Listed here are 9 films with (101) faces together with their mean nearest-neighbour distance, surface energy and work function. The values were computed with PBEsol in SIESTA 5.4.2.

| crystal | crystal structure | film | mean nearest-neighbour distance (Å) | surface energy (J/m²) | work function (eV) |
|---|---|---|---|---|---|
| CuO(101) | P4_2/mmc | 7.7 Å | 1.866 | 0.968 | 5.620 |
| PtO(101) | P4_2/mmc | 8.0 Å | 2.003 | 1.162 | 5.463 |
| FeNi(101) | P4/mmm | 12.1 Å | 2.443 | 2.867 | 4.757 |
| TiCu(101) | P4/nmm | 8.3 Å | 2.537 | 2.708 | 3.953 |
| PdPb2(101) | I4/mcm | 11.1 Å | 2.863 | 0.724 | 3.909 |
| KFe2As2(101) | I4/mmm | 7.1 Å | 2.511 | 1.081 | 3.765 |
| BaRh2As2(101) | I4/mmm | 7.7 Å | 2.581 | 0.975 | 3.525 |
| Cr2In(101) | I4/mmm | 8.6 Å | 2.372 | 2.043 | 3.502 |
| Ba2Mg(101) | I4/mcm | 11.2 Å | 3.562 | 0.599 | 1.194 |

Among these crystals the work function is largest for CuO(101) (5.620 eV) and smallest for Ba2Mg(101) (1.194 eV). A larger work function mostly goes together with a smaller mean nearest-neighbour distance in this table. TiCu(101) and Cr2In(101) do not follow the tendency. The work function is 3.953 eV for TiCu(101) and 3.502 eV for Cr2In(101), so larger for TiCu(101), while the mean nearest-neighbour distance of TiCu(101) (2.537 Å) is larger than that of Cr2In(101) (2.372 Å).